**Computed maximum atomic spin moment and mean nearest-neighbour distance for sheets that contain sulfur**

For 10 sheets that contain sulfur, the table gives the maximum atomic spin moment and mean nearest-neighbour distance as calculated with PBE+D3(BJ) in GPAW 26.7.0.

```
crystal                   form  max. spin moment of an atom (μB)  mean nearest-neighbour distance (Å)
VSn2Se4S2         single layer                             1.165                               2.5413
Hf2VSe2S4         single layer                             1.091                               2.4867
VSn2S6            single layer                             0.984                               2.4686
ZrVSe2S2          single layer                             1.097                               2.4639
Hf2VS6                2 layers                             0.984                               2.4529
VSeS              single layer                             0.860                               2.3981
VAlSe2S2              2 layers                             0.449                               2.3797
VS2                   3 layers                             0.790                               2.3482
Ga2NiS4               2 layers                             1.276                               2.2872
Cr2SeS2    parallel, S over Cr                             2.160                               2.2484
```

No clear relation between mean nearest-neighbour distance and maximum atomic spin moment appears in these data.